Below are 11 crystals that contain yttrium with their formation energy, shear modulus and bulk modulus. All values were calculated with PET-OMat-S using UPET.

```
crystal,structure,formation energy (eV/atom),shear modulus (GPa),bulk modulus (GPa)
YSc2AlN4,Pmmm,-1.6177,128.00,190.36
YSc3InN5,Cmmm,-1.4203,120.62,174.48
YZr2InN4,Cmmm,-1.1869,103.06,190.40
Y2ScInN4,P2/m,-1.2888,100.54,165.07
Y2Al3GaN6,P1,-1.3204,74.86,158.60
Y3AlInN5,R3m,-1.1562,72.21,162.20
YAl3,Cu3Au type,-0.4079,55.31,71.87
TbYAl8,Imm2,-0.3485,47.14,74.78
YAlN2,R3m,-1.2199,42.85,127.37
YGa2Pt2,I4/mmm,-0.8731,38.34,115.90
LaY2,P-6m2,0.0261,16.33,31.76
```

The formation energy and the shear modulus mostly move in opposite directions, so a higher formation energy usually means a lower shear modulus. Not every pair fits. The formation energy of YZr2InN4 is higher than that of Y2Al3GaN6 (−1.1869 eV/atom against −1.3204 eV/atom), and still the shear modulus of YZr2InN4 is higher (103.06 GPa against 74.86 GPa). For the 7 crystals that contain nitrogen, the mean formation energy comes to −1.3157 eV/atom. The remaining crystals average −0.4008 eV/atom.